Computed defect formation energy and gap between filled and empty levels for sulfur vacancies

Here we collect the defect formation energy and gap between filled and empty levels of 13 sulfur vacancies. Every value was calculated with PBE+D3(BJ), using GPAW 26.7.0.

\begin{tabular}{lrrrr}
\hline
crystal & crystal structure & defect & defect formation energy (eV) & gap between filled and empty levels (eV) \\
\hline
Sb2S3 & R-3m & S vacancy (3-fold site), −0.5\% biaxial strain in the (0001) plane, cell of 34 atoms & 0.9 & 0.393 \\
Sn2SeS3 & P3m1 & S vacancy (site 5 of 6), cell of 35 atoms & 1.5 & 0.377 \\
TiSn2Se5S & P3m1 & S vacancy, cell of 35 atoms & 1.6 & 0.168 \\
Sb4S4I3Br & Pm & S vacancy (site 3 of 4), cell of 23 atoms & 1.7 & 1.427 \\
ZrSnS4 & P2/m & S vacancy (next to 1 Sn and 2 Zr), cell of 23 atoms & 1.7 & 0.000 \\
HfTiSn2S8 & P3m1 & S vacancy (site 2 of 8), cell of 35 atoms & 1.8 & 0.396 \\
MoS2 & R3m & S vacancy (site 1 of 2), +1.5\% biaxial strain in the (0001) plane, cell of 35 atoms & 1.8 & 0.191 \\
ZrSnSeS3 & P3m1 & S vacancy (site 3 of 3), cell of 23 atoms & 1.9 & 0.455 \\
W2MoS6 & Cm & S vacancy (site 5 of 6), cell of 26 atoms & 3.3 & 0.293 \\
Mo2SeS3 & P3m1 & S vacancy (site 1 of 3), cell of 23 atoms & 3.4 & 0.029 \\
Mo2TeSe2S & P2\_1/m & S vacancy, cell of 23 atoms & 3.5 & 0.199 \\
W2Mo2Se5S3 & Pm & S vacancy (site 1 of 3), cell of 23 atoms & 3.6 & 0.553 \\
WSeS & P-3m1 & S vacancy, +1.5\% biaxial strain in the (0001) plane, cell of 23 atoms & 3.9 & 0.350 \\
\hline
\end{tabular}

The gap between filled and empty levels ranges from 0.000 eV for the S vacancy in ZrSnS4 up to 1.427 eV for the S vacancy in Sb4S4I3Br. We looked for a connection between the defect formation energy and the gap between filled and empty levels in these data, but there is no clear one. Each defect is neutral, and its energy assumes that atoms are exchanged with the pure elements.